The calculations used SevenNet-l3i5 in SevenNet 0.13.0 and cover 16 crystals of space group R3m. For each, the table gives the mean nearest-neighbour distance, transverse speed of sound and elastic constant C44. Calculations such as these cannot show whether every crystal in the set can be made. Some are known only on paper.

\begin{tabular}{lrrr}
\hline
crystal & mean nearest-neighbour distance (Å) & transverse speed of sound (km/s) & C44 (GPa) \\
\hline
Ge2SnPb & 2.69 & 1.4 & 10.12 \\
Ti2SiN & 2.23 & 4.3 & 90.10 \\
Zn2In2CdO6 & 2.07 & 2.4 & 32.81 \\
MgAlInO4 & 1.96 & 3.6 & 64.11 \\
Y3GaInN5 & 2.36 & 3.2 & 73.49 \\
Ti3Co8W & 2.46 & 2.9 & 69.85 \\
Mg3AlGaO6 & 1.96 & 3.6 & 53.51 \\
ZrHf4CN4 & 2.26 & 3.3 & 148.04 \\
Mg3ScGaO6 & 1.99 & 4.0 & 56.78 \\
Al3BSb3As & 2.49 & 2.4 & 22.82 \\
Al2AsP & 2.40 & 3.5 & 30.84 \\
MgCd3Se3S & 2.62 & 1.8 & 13.72 \\
Mg2Zn3O5 & 2.00 & 3.1 & 35.89 \\
Zr5AlSiC3 & 2.43 & 3.8 & 90.90 \\
BaSrNF & 2.70 & 2.3 & 21.69 \\
Hf2TaNb2C5 & 2.26 & 3.9 & 186.31 \\
\hline
\end{tabular}

On the whole, the elastic constant C44 and the transverse speed of sound rise together, with a higher elastic constant C44 mostly matching a higher transverse speed of sound. A departure from this pattern appears for ZrHf4CN4 and Mg3ScGaO6. The elastic constant C44 is higher for ZrHf4CN4 (148.04 GPa) than for Mg3ScGaO6 (56.78 GPa), yet the transverse speed of sound is lower for ZrHf4CN4 (3.3 km/s) than for Mg3ScGaO6 (4.0 km/s). Across the table, the elastic constant C44 spans from 10.12 GPa for Ge2SnPb up to 186.31 GPa for Hf2TaNb2C5.